We computed band gaps with PBE in GPAW for 8 crystals of space group I-4 that contain nitrogen, and the table gives the results. For the structures, we relied on a prior relaxation with PBEsol. Unlike the other columns, the mean atomic mass needs no calculation, since the formula fixes it.

```
crystal    band gap (eV)  mean atomic mass (u)
Mg2SiSnN4           2.16                  31.4
GaNO4               4.31                  24.6
ZrSi5N8             3.37                  24.6
Ga4As2PN            0.52                  59.2
AlGaIn2N4           1.02                  47.8
Al2GaInN4           2.12                  36.8
Si5CN8              2.27                  18.9
HfSi4GeN8           2.55                  34.0
```

Looking at the band gap, GaNO4 sits at the top with 4.31 eV, while Ga4As2PN is at the bottom with 0.52 eV. On the whole, a crystal with a higher mean atomic mass usually has a smaller band gap. The tendency does not hold for GaNO4 compared with Si5CN8. Although the mean atomic mass of GaNO4 is higher, at 24.6 u against 18.9 u, its band gap of 4.31 eV is larger than the 2.27 eV of Si5CN8.